Listed here are the density of states near the Fermi level, change in volume per atom and distance to the site's neighbours of 12 point defects in crystals that contain silicon. All values were obtained from r2SCAN calculations run in VASP 6.6.1.

| crystal | crystal structure | defect | DOS within 0.4 eV of the Fermi level (states/eV per atom) | change in volume (%) | mean distance to neighbours (Å) |
|---|---|---|---|---|---|
| CoSi | CsCl type | 12.5% Zn | 0.51 | 2.830 | 2.4777 |
| Si7Ge | R-3m | Mg-doped, cell of 32 atoms | 0.46 | 2.060 | 2.6899 |
| HfTiSi3Ge | C2 | 25% Sb | 0.29 | 1.968 | 2.8371 |
| Zr3Ti5Si8 | Pm | 10% Ag | 0.41 | 1.012 | 2.7480 |
| SnGeSiC | P6_3mc | Al-doped, cell of 32 atoms | 0.09 | 0.431 | 2.4302 |
| Cr3Si | Pm-3n | 12.5% Zn | 0.64 | 0.406 | 2.5242 |
| Si5C | P-6m2 | Al-doped, cell of 36 atoms | 0.10 | 0.395 | 2.3550 |
| TiTa2WSi4 | Pmm2 | Nb-doped, cell of 32 atoms | 0.44 | 0.253 | 2.8044 |
| TiWSi2 | P-6m2 | 5.56% Ga | 0.47 | 0.200 | 2.7859 |
| SrAg2Si2 | I4/mmm | 10% Cu | 0.30 | −1.424 | 2.5020 |
| ZrTiSi4 | P2_1/m | Ta-doped, cell of 24 atoms | 0.29 | −1.916 | 2.7445 |
| ZrTaSi2 | R-3m | Mo-doped, cell of 28 atoms | 0.42 | −2.204 | 2.4937 |

In this set of crystals, change in volume per atom and density of states near the Fermi level do not appear to be related in any clear way. The mean change in volume per atom is −1.036 % for the 3 crystals that contain zirconium and 0.791 % for all others in the table. In terms of change in volume per atom, CoSi with 12.5% Zn comes out on top with 2.830 %, and Mo-doped ZrTaSi2 at the bottom with −2.204 %.